Calculations with PBEsol in GPAW 26.7.0 give the Fermi velocity, density, density of states near the Fermi level and volume per atom of 9 crystals of space group Cmmm, collected in the table below.

```
crystal	mean Fermi velocity (×10⁵ m/s)	density (g/cm³)	DOS within 0.2 eV of the Fermi level (states/eV per atom)	volume per atom (Å³)
PtIr	5.593	21.70	1.2	14.82
AuPd3	2.731	14.04	1.5	15.27
CuPd3	3.333	11.42	1.1	13.91
TiTaGe2	4.411	9.68	0.5	16.04
CrMo	5.549	9.17	0.8	13.39
MnCo	2.560	8.73	1.6	10.83
InCu2Sn	10.440	8.65	0.3	17.31
AlIn	14.491	5.50	0.5	21.42
CaGe2	7.715	4.48	0.4	22.92
```

Looking at density of states near the Fermi level alone, MnCo leads with 1.6 states/eV per atom, and InCu2Sn trails with 0.3 states/eV per atom. As a rule, the density of states near the Fermi level falls as the Fermi velocity rises in this table. Not every pair fits. With a Fermi velocity of 5.593 ×10⁵ m/s, PtIr is ahead of TiTaGe2 at 4.411 ×10⁵ m/s, but its density of states near the Fermi level of 1.2 states/eV per atom is higher than the 0.5 states/eV per atom of TiTaGe2.